For 10 point defects in crystals that contain nitrogen, the gap between filled and empty levels, outward shift of the neighbours and defect formation energy were calculated with r2SCAN using the unnamed plane-wave code, and the results are collected in the table below.

| crystal | crystal structure | defect | gap between filled and empty levels (eV) | mean outward shift of neighbours (Å) | defect formation energy (eV) |
|---|---|---|---|---|---|
| YSc4N5 | C2/m | Y vacancy, cell of 49 atoms | 0.0 | 0.122 | 9.168 |
| Sc3AlIn2N6 | P31m | Sc vacancy, cell of 35 atoms | 0.3 | 0.151 | 10.388 |
| Ga3InN4 | P6_3mc | Ga-on-In antisite, cell of 48 atoms | 1.6 | −0.154 | −1.133 |
| Si2Ge3SnN8 | Pm | N vacancy (site 4 of 8), cell of 27 atoms | 0.0 | −0.090 | 4.238 |
| Al3Ga2InN6 | Pm | N-on-Al antisite (site 3 of 3), cell of 24 atoms | 1.2 | 0.121 | 9.116 |
| AlGa2N3 | Cm | N vacancy (site 6 of 6), cell of 35 atoms | 0.3 | −0.039 | 5.276 |
| GaAlN2 | P3m1 | Al vacancy (site 1 of 3), cell of 47 atoms | 0.4 | 0.233 | 9.059 |
| Y3Al2GaIn2N8 | Cm | Y-on-In antisite (site 2 of 2), cell of 32 atoms | 1.8 | 0.048 | −3.979 |
| Ge2SiN4 | Cc | N vacancy (site 4 of 4), cell of 27 atoms | 0.3 | −0.115 | 2.775 |
| Si3GeSn2N8 | Pm | N vacancy (site 3 of 8), cell of 27 atoms | 0.0 | 0.017 | 3.758 |

- At 0.233 Å, the outward shift of the neighbours of the Al vacancy in GaAlN2 is the largest in the set. At the other end, the Ga-on-In antisite in Ga3InN4 has an outward shift of the neighbours of −0.154 Å.
- On the whole, the defect formation energy tends to rise with the outward shift of the neighbours.
- Compare the Y-on-In antisite in Y3Al2GaIn2N8 with the N vacancy in Si2Ge3SnN8: the former has the larger outward shift of the neighbours, at 0.048 Å against −0.090 Å, but its defect formation energy of −3.979 eV is lower than the 4.238 eV of the N vacancy in Si2Ge3SnN8.
- The Al vacancy in GaAlN2 and the Y vacancy in YSc4N5 provide a further counter-example. The outward shift of the neighbours is larger for the Al vacancy in GaAlN2 than for the Y vacancy in YSc4N5, at 0.233 Å and 0.122 Å respectively, whereas the defect formation energy of the Al vacancy in GaAlN2 (9.059 eV) is lower than that of the Y vacancy in YSc4N5 (9.168 eV).

The defects are neutral, and their energies are for atoms exchanged with the pure elements.